# Crystals of space group P3m1, calculated effective electron mass and effective hole mass

Listed: effective electron mass and effective hole mass of 11 crystals of space group P3m1. All values were calculated with PBE in GPAW. Relaxation of the structures had been done with PBE+D3(BJ) in advance.

```
crystal,electron mass (mₑ),hole mass (mₑ)
In4Se3S,0.09,0.154
Ga4Se3S,0.14,0.268
HfSeS,0.50,0.286
Al4Se3S,0.48,0.465
ZrHfSnS6,0.54,0.699
ScGaO3,0.32,1.022
WMoTe2Se2,0.46,1.042
PtSnS4,0.55,1.096
W4Te3Se5,0.55,1.152
ZrPtS4,0.59,1.180
Mo2TeSe3,0.52,1.196
```

Of all entries, the effective hole mass is largest for Mo2TeSe3, at 1.196 mₑ, and smallest for In4Se3S, at 0.154 mₑ. A tendency is seen for the effective electron mass to be larger in crystals whose effective hole mass is larger. Against the tendency, the effective electron mass of ScGaO3 is smaller than that of HfSeS (0.32 mₑ against 0.50 mₑ), although ScGaO3 has the larger effective hole mass (1.022 mₑ against 0.286 mₑ). The 7 crystals that contain sulfur have a mean effective hole mass of 0.593 mₑ, the others one of 1.103 mₑ.